**Calculated effective electron mass, effective hole mass and minimum direct gap of crystals that contain arsenic**

Here we give the effective electron mass, effective hole mass and minimum direct gap of 10 crystals that contain arsenic. The values come from HSE06 calculations in the unnamed code. The atomic positions and cells had been relaxed with r2SCAN before these runs. The mean atomic mass comes from the formula alone, not from the calculations.

| crystal | mean atomic mass (u) | electron mass (mₑ) | hole mass (mₑ) | minimum direct gap (eV) |
|---|---|---|---|---|
| Al4CdAs4Te (R3m) | 65 | 0.33 | 0.4 | 1.56 |
| CaBiAsO6 (P312) | 47 | 0.46 | 4.5 | 3.42 |
| Al4CdAs4S (R3m) | 55 | 0.34 | 0.3 | 2.39 |
| CuSiAsS (R3m) | 50 | 0.26 | 0.4 | 1.31 |
| Al4CdAs4Se (R3m) | 60 | 0.33 | 0.3 | 2.38 |
| GaIn4As2P3 (Imm2) | 77 | 0.06 | 0.1 | 0.96 |
| Al6SbAs3P2 (P3m1) | 48 | 0.38 | 0.3 | 1.21 |
| Al3SbAsP (P3m1) | 51 | 0.33 | 0.3 | 1.38 |
| Al5Sb4As (R3m) | 70 | 0.15 | 0.2 | 1.07 |
| B3SbAsP (P3m1) | 43 | 0.31 | 0.2 | 2.21 |

Crystals with a larger effective electron mass mostly have a larger minimum direct gap as well. There are exceptions. Compare Al6SbAs3P2 and B3SbAsP: effective electron mass 0.38 mₑ and 0.31 mₑ, minimum direct gap 1.21 eV and 2.21 eV. Here the crystal with the larger effective electron mass has the smaller minimum direct gap, against the trend.